**Work function and density of states near the Fermi level of films that contain nickel**

The table below lists the work function and density of states near the Fermi level of 7 films that contain nickel, all calculated with rVV10 in VASP 6.6.1. The geometries used here come from earlier relaxations with PBE.

```
crystal          crystal structure                    film  work function (eV)  DOS within 0.2 eV of the Fermi level (states/eV per atom)
NiPtSi2(010)                Pmc2_1                  17.6 Å                4.89                                                       0.45
SrNi2As2(101)               I4/mmm                   7.7 Å                4.43                                                       0.56
NiPd2IrGe2(010)             P2_1/m                   5.7 Å                5.03                                                       0.58
Hf2NiRu(110)               Heusler                   6.8 Å                4.37                                                       0.84
Fe3Ni2Sb10(001)                  –  8 Å, Ni at the surface                4.58                                                       0.88
VCo2NiSi2(100)              Pmn2_1                   5.4 Å                4.91                                                       0.96
NiRu5(100)                  Pmn2_1                   8.1 Å                4.79                                                       1.55
```

The work function does not follow the density of states near the Fermi level in any evident way here.